Table 1 gives calculated values of minimum direct gap and electron affinity for 8 films that contain magnesium. The calculations used PBE+D3 and were run in VASP. The crystal structures were relaxed beforehand with PBE.

```
crystal         crystal structure    film  minimum direct gap (eV)  electron affinity (eV)
MgSiO3(0001)                  R-3   9.2 Å                      4.1                     1.1
MgCdSe2(11-20)               P3m1   4.3 Å                      2.6                     3.6
CaMgS2(10-10)                R-3m   4.5 Å                      2.3                     2.8
MgZnO2(11-20)                 R3m   9.8 Å                      1.9                     3.7
Mg2SnO4(100)                 Pbam  13.0 Å                      1.8                     4.8
MgCdTe2(11-20)                R3m  11.6 Å                      1.7                     3.8
Mg2ZnCdO4(010)               Amm2  12.0 Å                      1.1                     4.4
MgGeN2(11-20)                P3m1   6.5 Å                      1.0                     4.1
```

Of the crystals listed, MgSiO3(0001) has the largest minimum direct gap, at 4.1 eV. The smallest minimum direct gap belongs to MgGeN2(11-20), at 1.0 eV. The data show a tendency for the minimum direct gap and the electron affinity to move in opposite directions. A crystal with a larger minimum direct gap mostly has a smaller electron affinity. The trend does not hold for Mg2SnO4(100) relative to MgGeN2(11-20). The minimum direct gap is larger for Mg2SnO4(100) (1.8 eV) than for MgGeN2(11-20) (1.0 eV). The electron affinity of Mg2SnO4(100) (4.8 eV) is nonetheless larger than that of MgGeN2(11-20) (4.1 eV).